This table reports calculated maximum atomic spin moment and maximum gap near the Fermi level for 10 vanadium-doped crystals. All values come from PBEsol calculations performed in CP2K. Structural relaxation was carried out beforehand with a different method, r2SCAN.

| crystal | crystal structure | defect | max. spin moment of an atom (μB) | max. gap near the Fermi level (eV) |
|---|---|---|---|---|
| Zr2HfTiO8 | I-4 | V-doped, cell of 48 atoms | 1.009 | 2.2 |
| Si2N2O | Cmc2_1 | V-doped, cell of 40 atoms | 1.031 | 1.8 |
| SrWO4 | I4_1/a | V-doped, cell of 24 atoms | 0.249 | 3.6 |
| Ba2ZrO4 | I4/mmm | V-doped, cell of 35 atoms | 1.023 | 1.6 |
| Mg3WN4 | Pmn2_1 | V-doped, cell of 32 atoms | 0.275 | 3.0 |
| ZrHf3O8 | I-42m | V-doped, cell of 24 atoms | 1.028 | 2.1 |
| CdSiP2 | I-42d | V-doped, cell of 40 atoms | 2.908 | 0.5 |
| Li2ZrTeO6 | R3 | V-doped, cell of 40 atoms | 0.239 | 2.6 |
| MgZnMo2O8 | P2 | V-doped, cell of 24 atoms | 0.256 | 2.1 |
| Hf2SN2 | P-3m1 | V-doped, cell of 30 atoms | 1.046 | 0.4 |

On the whole, a larger maximum gap near the Fermi level is accompanied by a smaller maximum atomic spin moment. V-doped Zr2HfTiO8 and V-doped MgZnMo2O8 go against this tendency. V-doped Zr2HfTiO8 has the larger maximum gap near the Fermi level of the two (2.2 eV against 2.1 eV). Yet its maximum atomic spin moment is larger: 1.009 μB against 0.256 μB. V-doped SrWO4 shows the largest maximum gap near the Fermi level in the set, 3.6 eV, while the smallest maximum gap near the Fermi level, 0.4 eV, is found for V-doped Hf2SN2.